**Calculated estimated Vickers hardness and longitudinal speed of sound for crystals that contain silicon**

We used UPET 0.3.1 with PET-OMat-S to calculate the estimated Vickers hardness and longitudinal speed of sound of 7 crystals that contain silicon. The table shows what came out. The mean atomic mass in the table is not a calculated result, since it follows directly from the formula.

```
crystal	estimated Vickers hardness (GPa)	mean atomic mass (u)	longitudinal speed of sound (km/s)
Si5SnC6 (R3)	24	27.6	10.0
Si7Sn (Pm)	8	39.4	7.0
Si7Ge3 (I-4m2)	8	41.4	6.9
Si2GeSn3N8 (Pm)	8	42.6	6.5
SiGe (P3m1)	8	50.4	6.1
Si5Sn3 (Amm2)	5	62.1	5.1
SiGeSn2 (Imm2)	5	84.5	4.3
```

For these crystals, the ranking by longitudinal speed of sound is the ranking by mean atomic mass turned upside down, all the way through. The highest longitudinal speed of sound we found belongs to Si5SnC6, at 10.0 km/s. The lowest belongs to SiGeSn2, at 4.3 km/s.